The table below lists the formation energy, density and mean nearest-neighbour distance of 10 crystals of four elements, calculated with rev-vdW-DF2 in VASP. The column for the mean atomic mass is taken from the formula rather than from the calculations.

| crystal | mean atomic mass (u) | formation energy (eV/atom) | density (g/cm³) | mean nearest-neighbour distance (Å) |
|---|---|---|---|---|
| Zr2HfTiSe8 (P2/m) | 87 | -1.30 | 5.97 | 2.63 |
| ZrHfTi2Se8 (P3m1) | 83 | -1.24 | 5.96 | 2.62 |
| TaW2SnS8 (P-6m2) | 77 | -0.77 | 6.61 | 2.48 |
| GeSn3Se5S3 (P3m1) | 77 | -0.32 | 5.27 | 2.64 |
| Ge8TeSe3S4 (Cm) | 67 | -0.28 | 4.88 | 2.50 |
| CuBiNF (P3m1) | 76 | -0.28 | 7.45 | 2.04 |
| Bi3Sb3Se4S2 (P3m1) | 114 | -0.25 | 6.77 | 2.87 |
| Ge3Bi2Te4Se2 (R3m) | 119 | -0.15 | 6.83 | 2.90 |
| YGa2B3As6 (P3m1) | 59 | 0.08 | 5.56 | 2.30 |
| Ga2InB3P6 (P3m1) | 39 | 0.17 | 3.91 | 2.20 |

Looking at the mean nearest-neighbour distance, CuBiNF is at the low end of the table with 2.04 Å and Ge3Bi2Te4Se2 at the high end with 2.90 Å. In general, where the mean nearest-neighbour distance is larger, the mean atomic mass is higher too, with some exceptions. YGa2B3As6 and CuBiNF go against this: YGa2B3As6 has a mean nearest-neighbour distance of 2.30 Å and CuBiNF one of 2.04 Å, but the mean atomic mass is 59 u for YGa2B3As6 and 76 u for CuBiNF, so that of YGa2B3As6 is lower.